On the distance to the site's neighbours and change in volume per atom of point defects in crystals that contain calcium

In this table you will find 18 point defects in crystals that contain calcium. I computed their distance to the site's neighbours and change in volume per atom with PET-OMat-S+D3(BJ), running UPET.

| crystal | crystal structure | defect | mean distance to neighbours (Å) | change in volume (%) |
|---|---|---|---|---|
| CaSnB2O6 | R-3 | Sb-doped, cell of 40 atoms | 2.025 | -0.71 |
| K2CaC2O6 | R-3m | Ba-doped, cell of 44 atoms | 2.821 | -0.63 |
| CaAl2O4 | P2_1/m | 3.12% P | 2.236 | 3.84 |
| CaSiO3 | cubic perovskite | H-doped, cell of 40 atoms | 1.862 | 0.04 |
| CaF2 | fluorite | Bi-doped, cell of 24 atoms | 2.509 | 3.87 |
| CaGe2O5 | Pbam | In-doped, cell of 32 atoms | 2.124 | 3.72 |
| CaH2CClO3 | C2/m | Se-doped, cell of 32 atoms | 2.137 | 0.65 |
| BaCa2SbN | P4/mmm | 25% O | 2.583 | -0.67 |
| CaLi3MnN3 | R-3 | Cu-doped, cell of 32 atoms | 2.189 | 0.02 |
| CaO2 | C2/c | 12.5% Y | 2.344 | -0.63 |
| CaLu2S4 | spinel | In-doped, cell of 28 atoms | 2.602 | -0.86 |
| CaLa2S4 | I-42d | P-doped, cell of 28 atoms | 3.058 | 0.10 |
| CaCl2 | fluorite | Te-doped, cell of 48 atoms | 3.088 | 2.04 |
| CaLa2RuO6 | R-3 | Fe-doped, cell of 40 atoms | 2.023 | 0.03 |
| BaCa2AsP | P4mm | S-doped, cell of 30 atoms | 2.810 | -0.30 |
| Ca2AsI | P3m1 | 11.1% Sn | 3.051 | 1.64 |
| CaMoO4 | I4_1/a | Ta-doped, cell of 48 atoms | 1.876 | 0.05 |
| Na3CaYSe4 | P-43m | Sr-doped, cell of 36 atoms | 3.049 | 3.49 |

If there is a connection between distance to the site's neighbours and change in volume per atom in these crystals, the table does not show it clearly. Of the crystals in the table, Bi-doped CaF2 has the largest change in volume per atom (3.87 %) and In-doped CaLu2S4 the smallest (-0.86 %). A near match in distance to the site's neighbours, 2.124 Å for In-doped CaGe2O5 and 2.137 Å for Se-doped CaH2CClO3, does not carry over to the change in volume per atom, which is 3.72 % and 0.65 %.